Calculated band gaps of crystals that contain zirconium

Using VASP 6.6.1 at the HSE06 level, we calculated the band gaps of 12 crystals that contain zirconium. The results are tabulated below. Structural relaxation was carried out separately, using PBEsol, before the properties were calculated. Unlike the other columns, the mean atomic mass requires no calculation, as it is fixed by the formula.

```
crystal	mean atomic mass (u)	band gap (eV)
Li8ZrO6 (R-3)	16.18	6.711
Zr3HfO8 (I-42m)	48.35	5.848
BaZrO3 (I4/mcm)	55.31	4.755
ZrSi2SnO8 (I-4m2)	32.84	4.670
ZrHfTiPb3O9 (P3m1)	72.21	4.075
BaCaZrTiO6 (F-43m)	41.25	3.912
ZrHfPb2O6 (P4/mmm)	78.01	3.506
Ba3ZrTi2O9 (P4mm)	49.53	3.233
ZrSnO3 (cubic perovskite)	51.59	2.683
ZrHfTeSeS2 (C2)	90.07	1.861
Zr4HfTiN6 (Pm)	56.27	0.000
ZrMoTe8 (P422)	120.80	0.000
```

Averaged over the 9 crystals that contain oxygen, the band gap is 4.377 eV. The remaining crystals average 0.620 eV. Sorting the table by band gap shows the mean atomic mass generally decreasing, with some exceptions. For BaZrO3 and BaCaZrTiO6 the pattern is reversed: BaZrO3 has the larger band gap (4.755 eV vs 3.912 eV) but the higher mean atomic mass (55.31 u vs 41.25 u).